# Worked example: mean nearest-neighbour distance, band gap and surface energy of films that contain oxygen

The table lists the mean nearest-neighbour distance, band gap and surface energy of 12 films that contain oxygen. All values were calculated with r2SCAN in VASP.

```json
[
  {"crystal": "Si2N2O(110)", "crystal structure": "Cmc2_1", "film": "9.4 Å", "mean nearest-neighbour distance (Å)": 1.647, "band gap (eV)": 4.215, "surface energy (J/m²)": 2.050},
  {"crystal": "NbO(110)", "crystal structure": "Pm-3m", "film": "3.9 Å", "mean nearest-neighbour distance (Å)": 1.997, "band gap (eV)": 0.000, "surface energy (J/m²)": 2.892},
  {"crystal": "Ca4Bi2O(100)", "crystal structure": "I4/mmm", "film": "11.8 Å", "mean nearest-neighbour distance (Å)": 2.698, "band gap (eV)": 0.000, "surface energy (J/m²)": 0.957},
  {"crystal": "LiInSi2O6(001)", "crystal structure": "C2/c", "film": "10.1 Å", "mean nearest-neighbour distance (Å)": 1.682, "band gap (eV)": 2.226, "surface energy (J/m²)": 1.452},
  {"crystal": "LaInO(100)", "crystal structure": "P4/nmm", "film": "4.0 Å", "mean nearest-neighbour distance (Å)": 2.466, "band gap (eV)": 0.000, "surface energy (J/m²)": 0.760},
  {"crystal": "V2O5(010)", "crystal structure": "Pmmn", "film": "17.4 Å", "mean nearest-neighbour distance (Å)": 1.698, "band gap (eV)": 1.241, "surface energy (J/m²)": 0.765},
  {"crystal": "CdO(001)", "crystal structure": "rock salt", "film": "11.8 Å", "mean nearest-neighbour distance (Å)": 2.358, "band gap (eV)": 0.196, "surface energy (J/m²)": 0.765},
  {"crystal": "Ba2IrO4(001)", "crystal structure": "I4/mmm", "film": "19.8 Å", "mean nearest-neighbour distance (Å)": 2.226, "band gap (eV)": 0.000, "surface energy (J/m²)": 0.488},
  {"crystal": "YAsO4(110)", "crystal structure": "I4_1/amd", "film": "5.0 Å", "mean nearest-neighbour distance (Å)": 1.794, "band gap (eV)": 4.277, "surface energy (J/m²)": 0.978},
  {"crystal": "Ag2PdO2(010)", "crystal structure": "Immm", "film": "4.6 Å", "mean nearest-neighbour distance (Å)": 2.143, "band gap (eV)": 0.000, "surface energy (J/m²)": 0.938},
  {"crystal": "LaLuY2O6(010)", "crystal structure": "Cm", "film": "5.5 Å", "mean nearest-neighbour distance (Å)": 2.164, "band gap (eV)": 2.838, "surface energy (J/m²)": 1.551},
  {"crystal": "BeO(001)", "crystal structure": "P4_2/mnm", "film": "8.1 Å", "mean nearest-neighbour distance (Å)": 1.571, "band gap (eV)": 6.170, "surface energy (J/m²)": 1.950}
]
```

Ag2PdO2(010) and LaLuY2O6(010) are almost alike in mean nearest-neighbour distance, with 2.143 Å and 2.164 Å. In band gap they are clearly apart, with 0.000 eV and 2.838 eV. The mean nearest-neighbour distance and the band gap mostly move in opposite ways. A crystal with a larger mean nearest-neighbour distance usually has a smaller band gap.

CdO(001) has a larger mean nearest-neighbour distance than NbO(110) (2.358 Å against 1.997 Å). Yet its band gap is larger: 0.196 eV against 0.000 eV. Another exception is YAsO4(110) compared with LiInSi2O6(001). Its mean nearest-neighbour distance is larger: 1.794 Å, while LiInSi2O6(001) has 1.682 Å. Still, its band gap of 4.277 eV is larger than the 2.226 eV of LiInSi2O6(001).